The density of states near the Fermi level, change in volume per atom and substitution energy of 19 tantalum-doped crystals follow. They were calculated with VASP, using PBE.

| crystal | crystal structure | defect | DOS within 0.4 eV of the Fermi level (states/eV per atom) | change in volume (%) | substitution energy (eV) |
|---|---|---|---|---|---|
| ZrHfN2 | P4/mmm | Ta-doped, cell of 32 atoms | 0.31 | -0.5 | 1.73 |
| TiN | rock salt | Ta-doped, cell of 32 atoms | 0.42 | 0.9 | 1.54 |
| ZrTi2N3 | P-3m1 | Ta-doped, cell of 24 atoms | 0.40 | -1.1 | 1.41 |
| TiAs | P6_3/mmc | Ta-doped, cell of 32 atoms | 0.54 | 0.2 | 1.20 |
| Hf5Sb4 | P6_3/mcm | Ta-doped, cell of 36 atoms | 0.59 | -0.4 | 1.14 |
| TiAl4Cu | P4/nmm | Ta-doped, cell of 24 atoms | 0.65 | 0.0 | 0.50 |
| NbAs | WC type | Ta-doped, cell of 36 atoms | 0.29 | 0.0 | 0.30 |
| V | bcc | Ta-doped, cell of 32 atoms | 1.62 | 1.2 | 0.23 |
| TiSi2 | Fddd | Ta-doped, cell of 36 atoms | 0.34 | 0.3 | 0.17 |
| ZrHf2C3 | P-3m1 | Ta-doped, cell of 24 atoms | 0.17 | -1.4 | 0.16 |
| Nb3W | Fm-3m | Ta-doped, cell of 32 atoms | 1.08 | 0.5 | 0.15 |
| Al5CuWMo | P4/mmm | Ta-doped, cell of 32 atoms | 0.20 | 0.8 | 0.15 |
| HfSi2 | Fddd | Ta-doped, cell of 36 atoms | 0.30 | -0.9 | 0.12 |
| TiCrCo4 | F-43m | Ta-doped, cell of 24 atoms | 1.48 | 0.2 | 0.11 |
| NbW2CN2 | P3m1 | Ta-doped, cell of 24 atoms | 0.29 | 0.0 | 0.06 |
| Nb | bcc | Ta-doped, cell of 32 atoms | 1.40 | 0.0 | -0.02 |
| TiNbCo4 | F-43m | Ta-doped, cell of 24 atoms | 1.51 | 0.0 | -0.17 |
| LiInMo3O8 | P3m1 | Ta-doped, cell of 26 atoms | 0.10 | 1.2 | -1.39 |
| ZrWN2 | P-6m2 | Ta-doped, cell of 32 atoms | 0.40 | 0.4 | -1.99 |

Of the crystals listed, 4 contain hafnium. Mean change in volume per atom: -0.8 %. Mean for the remainder: 0.3 %. The change in volume per atom does not predict the substitution energy here. No clear tendency is visible.

Defect energies here are for neutral defects. Atoms are exchanged with the pure elements.